The table lists work function and density of states near the Fermi level for 6 films with (100) faces that contain oxygen. All values were calculated with RPBE in SIESTA. Before these calculations, the structures had been relaxed with PBEsol.

```
crystal	crystal structure	film	work function (eV)	DOS within 0.2 eV of the Fermi level (states/eV per atom)
WSnO4(100)	Cmmm	10.2 Å	4.86	0.39
VO2(100)	P4_2/mnm	9.1 Å	5.53	0.38
TiNbO4(100)	I-4m2	3.9 Å	3.61	0.36
RuWO4(100)	Cmmm	10.1 Å	5.36	0.61
NbVO4(100)	I-4m2	5.8 Å	3.80	0.27
Sr2NbRuO6(100)	I4/m	11.1 Å	3.55	0.30
```

Where the density of states near the Fermi level is higher, the work function is usually larger too. The tendency does not hold for WSnO4(100) and VO2(100). WSnO4(100) has a higher density of states near the Fermi level (0.39 states/eV per atom vs. 0.38 states/eV per atom). Its work function is nonetheless smaller (4.86 eV vs. 5.53 eV). The density of states near the Fermi level ranges from 0.27 states/eV per atom for NbVO4(100) to 0.61 states/eV per atom for RuWO4(100). Averaged over the 3 crystals that contain niobium, the density of states near the Fermi level is 0.31 states/eV per atom. The remaining crystals give 0.46 states/eV per atom.